Crystals of space group P4/mmm and their calculated elastic constant C12, volume per atom and elastic constant C11

All elastic constant C12, volume per atom and elastic constant C11 values for the 9 crystals of space group P4/mmm below were calculated in VASP at the PBEsol level.

```
crystal    C12 (GPa)  volume per atom (Å³)  C11 (GPa)
MgInHC            48                 12.55     187.87
Sr2NbSnO6         34                 13.38     278.94
Ca2AsH            34                 21.30      99.73
AgMo3            189                 15.75     257.87
TaNbP2           216                 15.80     307.66
AlSnS2F           67                 16.72     171.99
YTi2S4I           64                 24.52     172.94
YSc2AlN4          73                 11.51     377.68
MnSi2             41                 12.98     351.09
```

Among the entries, YSc2AlN4 has the highest elastic constant C11 at 377.68 GPa, while Ca2AsH has the lowest, at 99.73 GPa. In general, a larger volume per atom goes along with a lower elastic constant C11 in this set. TaNbP2 and MgInHC go against this: TaNbP2 has the larger volume per atom of the two (15.80 Å³ against 12.55 Å³), yet its elastic constant C11 is higher (307.66 GPa against 187.87 GPa).